Computed volume per atom, bulk modulus and transverse speed of sound of crystals that contain oxygen

For 12 crystals that contain oxygen I ran MACE-MPA-0+D3(BJ) calculations in MACE. The table gives the resulting volume per atom, bulk modulus and transverse speed of sound.

```
crystal,structure,volume per atom (Å³),bulk modulus (GPa),transverse speed of sound (km/s)
Lu2SO2,Ima2,16.070,131.4,2.55
Ba2YTaO6,P4/mmm,15.367,137.0,3.41
YScHf2O7,C2,15.246,99.4,2.11
TaPb2BiO6,C2/m,15.178,128.6,1.97
Zr3HfO8,Cm,15.047,156.9,2.93
Ba2TiPbO6,Amm2,14.838,95.7,2.79
MgZn3Cd2O6,Cm,13.414,115.5,2.25
BaSc2TiO6,Imm2,12.920,122.6,3.35
RbLiTa2O6,Fm-3m,12.777,190.1,4.02
MgZnSiO4,I2_12_12_1,11.491,104.2,3.19
ZrGeO4,P2_1/c,11.244,191.5,4.16
MgTiO3,C2/m,10.585,157.1,4.32
```

Where the bulk modulus is higher, the transverse speed of sound is mostly higher as well. One exception: TaPb2BiO6 has a higher bulk modulus than Ba2TiPbO6, 128.6 GPa against 95.7 GPa, but its transverse speed of sound is lower, 1.97 km/s against 2.79 km/s. The transverse speed of sound is highest for MgTiO3, with 4.32 km/s, and lowest for TaPb2BiO6, with 1.97 km/s. Compare Zr3HfO8 and MgTiO3: bulk modulus 156.9 GPa and 157.1 GPa, nearly equal. Transverse speed of sound 2.93 km/s and 4.32 km/s, clearly apart.